**Computed band gaps across crystals of space group C222**

Listed below are the band gaps of 10 crystals of space group C222. The numbers come from calculations with HSE06 as the method and VASP as the code. All calculations start from structures that were relaxed earlier with PBE. Mean atomic masses were worked out from the formulas and do not depend on the method of calculation.

```
crystal	band gap (eV)	mean atomic mass (u)
Si2CO6	7.7	18.24
Ge2CO6	5.2	28.14
Ti2SnO6	5.0	34.49
Ti2CO6	4.7	22.64
Hf3TiO8	4.6	59.28
ZrTi3O8	3.7	30.23
Sn2CO6	3.3	38.38
RbKMg4As2S2	1.7	43.58
Al6Sb4AsP	1.5	62.90
In3AsP2	0.9	80.22
```

In most pairs of crystals, the one with the higher mean atomic mass has the smaller band gap. The mean atomic mass of Hf3TiO8 is higher than that of Sn2CO6, 59.28 u compared with 38.38 u, and still its band gap is larger: 4.6 eV for Hf3TiO8, 3.3 eV for Sn2CO6. The series Si2CO6 7.7 eV, Ge2CO6 5.2 eV, Sn2CO6 3.3 eV replaces one element by the next one down its group at each step, and the band gap decreases every time. No crystal here exceeds Si2CO6 in band gap, which reaches 7.7 eV, and none falls below In3AsP2, which comes to 0.9 eV.